Calculated distance to the site's neighbours and change in volume per atom for point defects in crystals that contain selenium

Each row is one of 10 point defects in crystals that contain selenium. The columns give distance to the site's neighbours and change in volume per atom. Every value was calculated with PET-OMAD-S, using UPET 0.3.1.

| crystal | crystal structure | defect | mean distance to neighbours (Å) | change in volume (%) |
|---|---|---|---|---|
| Ga3CuP2Se2 | P-4m2 | 12.5% Si | 2.35 | 0.6 |
| Cd4Se3S | Pm-3m | 12.5% In | 2.79 | 0.7 |
| SnSe | rock salt | 12.5% Bi | 2.98 | 0.7 |
| Cd4TeSe2S | Pm | As-doped, cell of 32 atoms | 2.56 | −1.3 |
| Bi2SeO2 | I4/mmm | 10% Ga | 1.90 | −1.0 |
| Ni3Se4 | C2/m | 12.5% S | 2.33 | −2.0 |
| Sb4Te5Se | P1 | As-doped, cell of 40 atoms | 2.75 | −1.0 |
| GaIn2Te2Se | P3m1 | 12.5% Pb | 3.13 | 1.1 |
| In2SeS2 | Cc | 12.5% Br | 2.95 | 3.1 |
| KMo3Se3 | P6_3/m | Cl-doped, cell of 28 atoms | 2.60 | −0.1 |

Sorting by change in volume per atom roughly sorts by distance to the site's neighbours too. The crystals with a larger change in volume per atom mostly show a larger distance to the site's neighbours. Not every pair fits. For Ga3CuP2Se2 with 12.5% Si, the change in volume per atom is 0.6 %, larger than the −1.0 % of As-doped Sb4Te5Se. Its distance to the site's neighbours of 2.35 Å is smaller than the 2.75 Å of As-doped Sb4Te5Se. In2SeS2 with 12.5% Br has the largest change in volume per atom in the table: 3.1 %. Ni3Se4 with 12.5% S has the smallest: −2.0 %.